VASP calculations at the PBE level were carried out for 10 films that contain tellurium, and the resulting band gap, ionisation energy and electron affinity are tabulated below. Prior to these calculations, all structures were relaxed using PBEsol.

```
crystal           crystal structure    film  band gap (eV)  ionisation energy (eV)  electron affinity (eV)
ZnCdTeSe(11-20)                P3m1   4.3 Å          2.410                   5.722                     3.3
ZnTe(11-20)                wurtzite  10.7 Å          2.005                   5.243                     3.2
LiScTe2(11-20)                  R3m   4.6 Å          1.714                   5.591                     3.9
SrTe(110)                 rock salt   9.4 Å          1.691                   4.222                     2.5
Pb5TeSeS3(11-20)                R3m   8.6 Å          1.177                   4.635                     3.5
CdPbTe2(11-20)                 R-3m   4.4 Å          1.038                   4.842                     3.8
GeSnTeSe(11-20)                 R3m   8.3 Å          0.598                   4.605                     4.0
InTe(010)                      C2/m   8.9 Å          0.554                   4.950                     4.4
PtTe2(10-10)              CdI2 type   3.5 Å          0.431                   4.623                     4.2
SnTe(001)                 rock salt  12.6 Å          0.380                   3.938                     3.6
```

Crystals with a larger band gap tend to have a higher ionisation energy as well. An exception is formed by SrTe(110) and InTe(010): the band gap of SrTe(110) (1.691 eV) is larger than that of InTe(010) (0.554 eV), yet its ionisation energy (4.222 eV) is lower than that of InTe(010) (4.950 eV). Among the crystals listed, ZnCdTeSe(11-20) has the largest band gap, at 2.410 eV, and SnTe(001) the smallest, at 0.380 eV.